For 12 crystals of space group Pm I computed the band gap, effective hole mass and effective electron mass with LDA. The calculations were carried out in CP2K, and the table summarizes the results. The crystal structures were relaxed beforehand, with PBEsol. Do not count the mean atomic mass among the results. You can work it out from the formula.

```
crystal       band gap (eV)  hole mass (mₑ)  mean atomic mass (u)  electron mass (mₑ)
Ga3AlN4                2.40             0.6                  36.5                0.21
Sc2Al3B3N8             1.96             1.4                  19.7                1.17
LaYScBiO6              1.81             2.2                  57.8                0.99
LaScAlBiO6             1.79             2.5                  51.6                1.01
Al2Ga2AsP3             1.22             0.2                  45.2                0.37
Al3InAs4               1.05             0.2                  61.9                0.08
Sc2In3B3N8             0.98             0.6                  36.2                0.27
MgZn7Cd2Te10           0.94             0.2                  99.1                0.08
Zn3In2Si3N8            0.78             0.8                  38.9                0.25
Zn8Cd2TeSeS8           0.45             0.3                  60.5                0.12
In4TeSeS2              0.39             0.3                  91.2                0.24
Cu4Bi3SbS8             0.35             1.1                  78.7                0.46
```

Now compare effective hole mass and effective electron mass. Crystals with a larger effective hole mass mostly have a larger effective electron mass as well. This is a tendency, not a strict rule. The trend does not hold for every pair. Compare Ga3AlN4 with Al2Ga2AsP3. The effective hole mass of Ga3AlN4 is 0.6 mₑ, that of Al2Ga2AsP3 is 0.2 mₑ. But the effective electron mass of Ga3AlN4 is smaller, at 0.21 mₑ against 0.37 mₑ. In this table, 3 crystals contain bismuth. Their mean effective hole mass is 1.9 mₑ. The remaining crystals average 0.5 mₑ.